This table holds calculated values of the effective electron mass and band gap for 13 crystals that contain tantalum, obtained with mBJ in VASP. The calculations start from crystal structures relaxed with PBEsol. The formula fixes the mean atomic mass, so this column does not depend on the calculations.

| crystal | structure | mean atomic mass (u) | electron mass (mₑ) | band gap (eV) |
|---|---|---|---|---|
| Ta2O5 | C2/c | 63.1 | 2.41 | 4.4 |
| TaNbAg2O6 | R-3 | 58.6 | 0.60 | 1.6 |
| YTaO4 | P2_1 | 55.6 | 1.72 | 4.5 |
| TaSbO5 | Amm2 | 54.7 | 0.54 | 2.5 |
| LaY5Ta2O14 | C2/m | 53.2 | 1.96 | 4.6 |
| YTaGe2O6 | Fm-3m | 51.1 | 0.37 | 2.2 |
| Rb3Ta3B2O12 | P-62m | 50.6 | 0.72 | 4.0 |
| Rb2KTa3B2O12 | Amm2 | 48.3 | 0.73 | 4.0 |
| RbK2Ta3B2O12 | Amm2 | 46.0 | 0.73 | 4.1 |
| TaAlGe2O6 | Fm-3m | 44.9 | 0.34 | 2.9 |
| Na2TaNbO6 | R3m | 41.6 | 0.74 | 3.4 |
| Sc3TaO7 | C222_1 | 38.9 | 1.73 | 4.6 |
| Li2TaNbO6 | P4/m | 38.4 | 0.60 | 3.1 |

The 3 crystals that contain niobium have a mean band gap of 2.7 eV, the others a mean of 3.8 eV. The table shows a general tendency for the band gap to increase along with the effective electron mass, although not in every case. Compared with TaAlGe2O6, TaNbAg2O6 has a larger effective electron mass, 0.60 mₑ against 0.34 mₑ, but a band gap that is smaller, 1.6 eV against 2.9 eV. Another exception appears with Ta2O5 and Sc3TaO7. The effective electron mass of Ta2O5 is larger, 2.41 mₑ compared with 1.73 mₑ for Sc3TaO7, but its band gap (4.4 eV) is smaller than that of Sc3TaO7 (4.6 eV).